**Table of density of states near the Fermi level and work function for films with (11-20) faces**

The table lists the density of states near the Fermi level and work function of 13 films with (11-20) faces, calculated with PBEsol in Quantum ESPRESSO.

```
crystal         crystal structure                     film  DOS within 0.2 eV of the Fermi level (states/eV per atom)  work function (eV)
YSc2(11-20)                  R-3m                    5.0 Å                                                      2.157                3.01
YZrHCl(11-20)                 R3m                    3.5 Å                                                      1.060                3.02
HfMoN2(11-20)               P-6m2                    5.4 Å                                                      0.238                3.46
MgCu3(11-20)                 R-3m                    8.1 Å                                                      0.353                3.75
Ti2SnO3(11-20)                  –   8 Å, Sn at the surface                                                      0.493                3.81
NbVN2(11-20)                P-6m2                    4.3 Å                                                      0.869                3.84
CaSi2(11-20)                    –   8 Å, Ca at the surface                                                      0.340                3.87
AlCu(11-20)                     –   8 Å, Al at the surface                                                      0.368                4.18
Al2NiAg(11-20)               R-3m                    8.4 Å                                                      0.522                4.36
CoRh(11-20)                  R-3m                    6.5 Å                                                      1.401                4.55
NbMnAs2(11-20)              P-3m1                    6.8 Å                                                      0.815                4.58
NiPd(11-20)                  R-3m                    6.6 Å                                                      1.615                4.63
MoB2(11-20)                     –  11 Å, Mo at the surface                                                      0.503                5.31
```

In this set the work function does not follow the density of states near the Fermi level in any clear way. MoB2(11-20) tops the table in work function with 5.31 eV. YSc2(11-20) sits at the bottom with 3.01 eV.